**Table: band gap and effective electron mass for crystals that contain oxygen**

We calculate band gap and effective electron mass for 9 crystals that contain oxygen with PBE, using VASP 6.6.1, and list them below. A prior relaxation with LDA supplies the structures used here. The formula alone fixes the mean atomic mass, so no calculation enters that column.

| crystal | structure | band gap (eV) | mean atomic mass (u) | electron mass (mₑ) |
|---|---|---|---|---|
| Ba4Hf2TiPbO12 | I4/mmm | 2.21 | 68 | 0.598 |
| Sr2HfSnO6 | I4/m | 4.57 | 57 | 0.397 |
| SiSnPbO6 | P2 | 1.66 | 50 | 0.521 |
| SiGeSnO6 | P2 | 3.12 | 35 | 0.487 |
| Al2GaInO6 | R3 | 3.39 | 33 | 0.326 |
| Sc2AlInO6 | R3 | 3.82 | 33 | 0.493 |
| MnCr2O4 | I4_1md | 1.18 | 32 | 1.206 |
| AlGaO3 | R3c | 4.22 | 29 | 0.348 |
| SiSnCO6 | P2 | 2.81 | 28 | 0.656 |

The effective electron mass ranges from 0.326 mₑ for Al2GaInO6 to 1.206 mₑ for MnCr2O4. Crystals with a larger effective electron mass tend to have a smaller band gap.

Compare Sr2HfSnO6 with Al2GaInO6: the effective electron mass of Sr2HfSnO6 is larger at 0.397 mₑ (against 0.326 mₑ), but its band gap of 4.57 eV is larger than the 3.39 eV of Al2GaInO6. The 3 crystals that contain aluminium have a mean effective electron mass of 0.389 mₑ, the rest 0.644 mₑ.